**Table of calculated bulk modulus, density and elastic constant C44 for crystals of space group P-3m1**

Listed below are the bulk modulus, density and elastic constant C44 of 9 crystals of space group P-3m1, as calculated with r2SCAN+D3(BJ) using VASP 6.6.1.

| crystal | bulk modulus (GPa) | density (g/cm³) | C44 (GPa) |
|---|---|---|---|
| Mg3P2 | 69.7 | 2.365 | 36 |
| Mg3Sb2 | 48.6 | 4.106 | 18 |
| Rb2GeF6 | 34.2 | 4.320 | 17 |
| K2GeF6 | 39.3 | 3.575 | 16 |
| TiSeS | 40.9 | 4.323 | 15 |
| HfSeS | 37.4 | 6.783 | 10 |
| ZrSi3S8 | 42.9 | 3.098 | 10 |
| SnSeS | 34.3 | 5.170 | 9 |
| Zr3SiS8 | 39.2 | 3.574 | 9 |

Where the bulk modulus is higher, the density is mostly lower. This trend is not followed by Mg3Sb2 and Zr3SiS8. For Mg3Sb2, the bulk modulus is 48.6 GPa and the density is 4.106 g/cm³, while for Zr3SiS8 they are 39.2 GPa and 3.574 g/cm³. Thus the bulk modulus of Mg3Sb2 is higher, but its density is higher. Another deviation is observed for HfSeS and Rb2GeF6. The higher bulk modulus is obtained for HfSeS (37.4 GPa, against 34.2 GPa for Rb2GeF6), but the density of HfSeS, 6.783 g/cm³, is higher than the value of 4.320 g/cm³ obtained for Rb2GeF6.